## Calculated band gap and effective electron mass of crystals that contain lead

Using PBE as implemented in GPAW 26.7.0, the band gap and effective electron mass were computed for 8 crystals that contain lead. The table summarizes these values. The atomic positions and cell shapes were optimized in advance with another method, LDA. The mean atomic mass is derived from the composition given by the formula, not from any calculation.

```
crystal,mean atomic mass (u),band gap (eV),electron mass (mₑ)
TaPb2BiO6 (Fm-3m),90,0.3,0.3
CdPbTe2 (P3m1),144,0.7,0.3
CdPbSe2 (P3m1),119,0.9,0.3
Sr2ZrPbO6 (P4/mmm),57,2.2,0.3
Ca2ZrPbO6 (P4/mmm),47,2.4,0.3
CsPb2Br5 (I4/mcm),118,3.0,0.4
BaZr2PbO6 (Pm),62,3.4,0.7
BaHf2PbO6 (P4/mmm),80,3.6,0.8
```

The band gap ranges from 0.3 eV for TaPb2BiO6 to 3.6 eV for BaHf2PbO6. A larger effective electron mass usually goes together with a larger band gap in this table.